Here we look at 7 crystals of space group P4/mmm that contain carbon. Their density of states near the Fermi level, lattice parameter c and formation energy, as listed below, are results of calculations with LDA, performed in SIESTA.

| crystal | DOS within 0.2 eV of the Fermi level (states/eV per atom) | c (Å) | formation energy (eV/atom) |
|---|---|---|---|
| Mn6InSnC2 | 0.8 | 3.8245 | −0.04 |
| Mn6SiSnC2 | 0.7 | 3.7358 | −0.14 |
| TiVC2 | 0.4 | 4.1669 | −0.77 |
| TiNbC2 | 0.3 | 4.3496 | −0.86 |
| ZrNbC2 | 0.3 | 4.5239 | −0.81 |
| HfNbC2 | 0.3 | 4.4852 | −0.87 |
| NbAlC2 | 0.2 | 4.3524 | −0.09 |

There is a general tendency for the density of states near the Fermi level to be lower where the lattice parameter c is larger. Not every crystal fits this picture. For ZrNbC2 the lattice parameter c is 4.5239 Å, which is larger than the 4.3524 Å of NbAlC2, but for NbAlC2 the density of states near the Fermi level is 0.2 states/eV per atom, and that of ZrNbC2, 0.3 states/eV per atom, is higher. In the series TiNbC2 4.3496 Å, ZrNbC2 4.5239 Å, HfNbC2 4.4852 Å, a single element is replaced by the next one down its group. The lattice parameter c rises at some steps and falls at others. Averaged over the 4 crystals that contain niobium, the lattice parameter c comes to 4.4278 Å, compared with 3.9091 Å for the others.